We compute the lattice parameter c, heat capacity at 300 K, entropy at 298 K and basal-plane thermal expansion coefficient at 300 K of 9 crystals of the CdI2 type with PBEsol, using VASP 6.6.1, and collect the results in the table below.

| crystal | c (Å) | isobaric heat capacity at 300 K (J/(K·mol of atoms)) | entropy at 298 K (J/(K·mol of atoms)) | basal-plane thermal expansion coefficient at 300 K (×10⁻⁶/K) |
|---|---|---|---|---|
| PtRu2 | 6.6419 | 25 | 33 | 8 |
| IrRu2 | 6.5646 | 25 | 32 | 7 |
| Al2Cu | 6.1625 | 24 | 29 | 20 |
| Ag2F | 5.7355 | 25 | 39 | 30 |
| BaSi2 | 5.1980 | 23 | 32 | 12 |
| Ag2O | 4.9667 | 25 | 36 | 20 |
| Ta2C | 4.9244 | 20 | 24 | 4 |
| Ag2H | 4.8871 | 23 | 33 | 24 |
| V2C | 4.4807 | 19 | 16 | 6 |

A larger basal-plane thermal expansion coefficient at 300 K mostly goes with a higher entropy at 298 K in this set. Al2Cu and PtRu2 illustrate a departure: the basal-plane thermal expansion coefficient at 300 K is 20 ×10⁻⁶/K for Al2Cu and 8 ×10⁻⁶/K for PtRu2, but the entropy at 298 K of Al2Cu (29 J/(K·mol of atoms)) is lower than that of PtRu2 (33 J/(K·mol of atoms)). For the 3 entries that contain silver, the average basal-plane thermal expansion coefficient at 300 K comes to 25 ×10⁻⁶/K, while the remaining entries average 10 ×10⁻⁶/K.